The data set covers 6 crystals of space group Cm. For each of them the table gives the effective electron mass, volume per atom, density and band gap, calculated with r2SCAN in the unnamed plane-wave code.

```json
[
  {"crystal": "In4BrCl3", "electron mass (mₑ)": 0.3, "volume per atom (Å³)": 30.5, "density (g/cm³)": 4.40, "band gap (eV)": 1.389},
  {"crystal": "AlGaSb4N6", "electron mass (mₑ)": 1.1, "volume per atom (Å³)": 18.8, "density (g/cm³)": 4.93, "band gap (eV)": 1.340},
  {"crystal": "Al4Si2GeSnO14", "electron mass (mₑ)": 0.5, "volume per atom (Å³)": 10.8, "density (g/cm³)": 4.06, "band gap (eV)": 3.951},
  {"crystal": "CdCu2SiSeS3", "electron mass (mₑ)": 0.2, "volume per atom (Å³)": 19.9, "density (g/cm³)": 4.63, "band gap (eV)": 1.243},
  {"crystal": "Si3GeSn2", "electron mass (mₑ)": 0.2, "volume per atom (Å³)": 24.9, "density (g/cm³)": 4.38, "band gap (eV)": 0.333},
  {"crystal": "Y2ScGa2InN6", "electron mass (mₑ)": 0.2, "volume per atom (Å³)": 12.3, "density (g/cm³)": 6.34, "band gap (eV)": 1.785}
]
```

- In this table Al4Si2GeSnO14 reaches the largest band gap, 3.951 eV, while Si3GeSn2 has the smallest band gap, 0.333 eV.
- On the whole, a larger volume per atom goes with a smaller band gap in this table.
- Compare In4BrCl3 with CdCu2SiSeS3. With 30.5 Å³ against 19.9 Å³, In4BrCl3 has a larger volume per atom, yet its band gap of 1.389 eV is larger than the 1.243 eV of CdCu2SiSeS3.